The table lists the density of states near the Fermi level, maximum shift of a host atom and outward shift of the neighbours of 6 molybdenum vacancies, calculated with PBE in the unnamed code.

```
crystal    crystal structure                                                                  defect  DOS within 0.4 eV of the Fermi level (states/eV per atom)  max. shift of a host atom (Å)  mean outward shift of neighbours (Å)
Al2Mo                 P4/mmm  Mo vacancy, +0.75% biaxial strain in the (001) plane, cell of 47 atoms                                                        0.5                          0.104                                   0.0
Mo3B2                 P4/mbm                              Mo vacancy (6-fold site), cell of 29 atoms                                                        0.5                          0.061                                   0.0
Al5Mo                   R-3c                                            Mo vacancy, cell of 47 atoms                                                        0.3                          0.089                                   0.0
TaW2Mo2N5               P3m1                              Mo vacancy (site 1 of 2), cell of 39 atoms                                                        0.4                          0.128                                   0.0
NbMo2CN2                P3m1                              Mo vacancy (next to 6 N), cell of 23 atoms                                                        0.4                          0.131                                   0.1
HfMoN2                 P-6m2                                            Mo vacancy, cell of 31 atoms                                                        0.5                          0.348                                   0.2
```

Where the maximum shift of a host atom is larger, the outward shift of the neighbours is mostly larger too. The Mo vacancy in HfMoN2 has the largest maximum shift of a host atom in the table (0.348 Å) and the Mo vacancy in Mo3B2 the smallest (0.061 Å).